### Crystals that contain magnesium and their density and linear thermal expansion coefficient at 300 K

We calculated the density and linear thermal expansion coefficient at 300 K of 10 crystals that contain magnesium with PET-OMAD-S, using UPET 0.3.1, and the results are listed below.

\begin{tabular}{lrrr}
\hline
crystal & structure & density (g/cm³) & linear thermal expansion at 300 K (×10⁻⁶/K) \\
\hline
MgCd3Te4 & Cm & 5.317 & 4 \\
YMg2B6 & R-3m & 3.588 & 7 \\
MgZnGe2O6 & R3 & 5.574 & 7 \\
Ca2Mg3CdSb4 & Cm & 4.516 & 16 \\
Mg3As2 & P-3m1 & 3.526 & 18 \\
Ca2MgPd2 & Immm & 4.781 & 15 \\
Mg4Ni3AgSb4 & P-43m & 6.275 & 14 \\
Li5Mg3 & Cmmm & 1.123 & 34 \\
LiMg7 & P-6m2 & 1.675 & 27 \\
Na5Mg & P-62m & 1.169 & 47 \\
\hline
\end{tabular}

On the whole, a higher density goes with a smaller linear thermal expansion coefficient at 300 K in this table. Expect some exceptions. The tendency does not hold for Ca2MgPd2 and YMg2B6. The density of Ca2MgPd2 is 4.781 g/cm³ and that of YMg2B6 is 3.588 g/cm³, but the linear thermal expansion coefficient at 300 K of Ca2MgPd2 (15 ×10⁻⁶/K) is larger than that of YMg2B6 (7 ×10⁻⁶/K). The largest linear thermal expansion coefficient at 300 K in the table belongs to Na5Mg (47 ×10⁻⁶/K). The smallest linear thermal expansion coefficient at 300 K belongs to MgCd3Te4 (4 ×10⁻⁶/K).